**Tabulated band gaps for crystals that contain palladium**

Here we turn to 16 crystals that contain palladium. Their band gaps, as listed in the table, come from calculations with HSE06@PBE performed in GPAW. The crystal structures had been relaxed beforehand with PBE. The column for mean atomic mass stands apart from the others, being derived from the formula rather than calculated.

```
crystal         structure  band gap (eV)  mean atomic mass (u)
MgPdO2               Pmna            2.6                 40.68
Li2PdP2O7            Imma            2.7                 24.52
Cs2HgPdICl5          I4mm            2.3                 87.70
Cs2PdCl6            Fm-3m            2.7                 64.99
Rb2PdC2             P-3m1            2.5                 60.28
BaPdF4             I4/mcm            3.5                 53.29
RbK3Pd6Te8             C2            0.9                103.45
Cs2PdI2F4            C2/m            1.3                 78.00
Li2PdH4            I4/mmm            2.4                 17.76
KLiPdBr4             Pmmm            2.2                 67.44
Na2PdH4            I4/mmm            3.5                 22.35
Rb2PdBiAs            Amm2            0.9                112.25
Cs2HgPdCl6         I4/mmm            2.3                 78.55
Cs2PdC2             P-3m1            2.7                 79.25
BePdF6                R-3            3.6                 28.68
CsRb3Pd2Bi2As2       Amm2            1.0                117.00
```

The crystals Cs2PdI2F4 and Cs2PdC2 have nearly the same mean atomic mass (78.00 u and 79.25 u), yet they differ clearly in band gap, with 1.3 eV and 2.7 eV. Broadly speaking, mean atomic mass and band gap move in opposite directions: the crystals whose mean atomic mass is higher mostly show a smaller band gap. The tendency is not without exceptions. Thus BaPdF4 has a higher mean atomic mass than Li2PdH4 (53.29 u against 17.76 u), yet its band gap is larger: 3.5 eV compared with 2.4 eV. A further exception is provided by Cs2PdC2 and Rb2PdC2. Although Cs2PdC2 has the higher mean atomic mass (79.25 u against 60.28 u), its band gap is larger than that of Rb2PdC2 (2.7 eV against 2.5 eV). Whether every crystal listed here can actually be made is not something such calculations reveal, and some are known only on paper.